# Crystals of space group P4/nmm that contain nitrogen: calculated lattice parameter a and density

The table below lists the lattice parameter a and density of 10 crystals of space group P4/nmm that contain nitrogen, calculated with MACE-MPA-0 in MACE 0.3.16.

| crystal | a (Å) | density (g/cm³) |
|---|---|---|
| HfTiN2 | 3.124 | 9.8 |
| CrMoN | 2.992 | 8.3 |
| Nb2CN | 3.146 | 7.8 |
| NbCrN | 3.074 | 7.8 |
| LaNiBN | 3.742 | 7.0 |
| CrSbN | 3.332 | 6.6 |
| ZrTiN2 | 3.157 | 6.3 |
| TiCrN2 | 2.950 | 5.8 |
| YAlN2 | 3.352 | 4.9 |
| TiAlN2 | 2.947 | 4.7 |

Of all the crystals in the table, HfTiN2 has the highest density (9.8 g/cm³) and TiAlN2 has the lowest density (4.7 g/cm³). The density and the lattice parameter a appear to vary independently here.